# Table of maximum zone-centre phonon frequency without LO shift, bulk modulus, Young's modulus and minimum optical phonon frequency for crystals that contain silicon

Below you find the maximum zone-centre phonon frequency without LO shift, bulk modulus, Young's modulus and minimum optical phonon frequency for 20 crystals that contain silicon. The numbers are calculated values. We used MACE-MPA-0 in MACE.

| crystal | structure | max. phonon at Γ, no LO shift (cm⁻¹) | bulk modulus (GPa) | Young's modulus (GPa) | min. optical phonon at Γ (cm⁻¹) |
|---|---|---|---|---|---|
| SiSn2Pb | P2_1/m | 264.66 | 35 | 25 | 23.3 |
| Si3C2O10 | C2 | 1183.88 | 30 | 60 | 61.3 |
| Si2GeCO8 | C2 | 1114.01 | 34 | 88 | 67.2 |
| Li4Hg2SiGeO8 | Pm | 804.45 | 72 | 90 | 49.7 |
| CoRuSi4 | P4/mmm | 343.09 | 166 | 99 | 156.8 |
| Ti4Si3Ge | Fmmm | 376.67 | 119 | 114 | -77.6 |
| Pd2Si | antifluorite | 293.00 | 137 | 121 | 174.4 |
| Ni2PdSi3 | P4mm | 351.19 | 155 | 148 | 66.5 |
| ZrWSi2 | Pmc2_1 | 375.11 | 155 | 152 | 39.3 |
| LuYSi2O7 | C2 | 1038.99 | 142 | 166 | 101.2 |
| Pt8Si7Ge | Cm | 370.74 | 187 | 170 | 19.5 |
| Ti3Co3Si2Sn | P-62m | 391.89 | 161 | 179 | 105.8 |
| Ni7PdSi8 | Pm | 386.13 | 162 | 186 | 106.4 |
| Ti2W3Si4 | C2/m | 382.15 | 216 | 187 | 74.4 |
| Ni3IrSi3Ge | Pm | 389.98 | 162 | 191 | 101.2 |
| Ni3RuSi3Ge | Pm | 382.22 | 164 | 201 | 120.0 |
| WSiC2 | Pmn2_1 | 668.98 | 182 | 230 | 94.3 |
| HfWSi4 | P2/c | 356.80 | 199 | 272 | 90.5 |
| NbCr2Si6 | C222 | 419.32 | 209 | 349 | 180.8 |
| ZrSi5N8 | R-3m | 913.07 | 251 | 436 | 114.7 |

Compare the Young's modulus with the bulk modulus. On the whole, a higher Young's modulus comes with a higher bulk modulus. The tendency does not always hold. For LuYSi2O7 the Young's modulus is 166 GPa, for CoRuSi4 it is 99 GPa. The bulk modulus of LuYSi2O7 is 142 GPa, which is lower than the 166 GPa of CoRuSi4. Ni3IrSi3Ge and Pt8Si7Ge are another exception. Ni3IrSi3Ge has the higher Young's modulus (191 GPa against 170 GPa). Yet its bulk modulus is lower: 162 GPa against 187 GPa. In the phonon table, watch for negative numbers. Each one stands for an imaginary frequency. If any appear, the structure is not stable in this form.